The Poisson's ratio, density, elastic constant C11 and minimum direct gap of crystals that contain zinc

Calculations with rev-vdW-DF2 in VASP provided the Poisson's ratio, density, elastic constant C11 and minimum direct gap of 6 crystals that contain zinc, which are listed in the table below.

| crystal | structure | Poisson's ratio | density (g/cm³) | C11 (GPa) | minimum direct gap (eV) |
|---|---|---|---|---|---|
| ZnCl2 | R-3m | 0.293 | 3.55 | 76.6 | 4.145 |
| MgZnCl4 | P-4m2 | 0.290 | 2.57 | 51.4 | 3.978 |
| Zn3H4O5 | P-3m1 | 0.298 | 4.52 | 156.0 | 1.753 |
| ZnSnSeS | R3m | 0.306 | 4.69 | 76.5 | 0.898 |
| ZnO | P4_2/mnm | 0.381 | 5.32 | 143.7 | 0.761 |
| ZnO | zinc blende | 0.369 | 5.58 | 162.0 | 0.655 |

Among these crystals, ZnO (zinc blende) has the highest elastic constant C11, at 162.0 GPa, and MgZnCl4 the lowest, at 51.4 GPa. In general, a higher density goes with a higher elastic constant C11, although the trend is not strict. The comparison of ZnSnSeS with ZnCl2 departs from the trend: the density is 4.69 g/cm³ for ZnSnSeS and 3.55 g/cm³ for ZnCl2, but the elastic constant C11 is 76.5 GPa and 76.6 GPa, so ZnSnSeS has the lower value.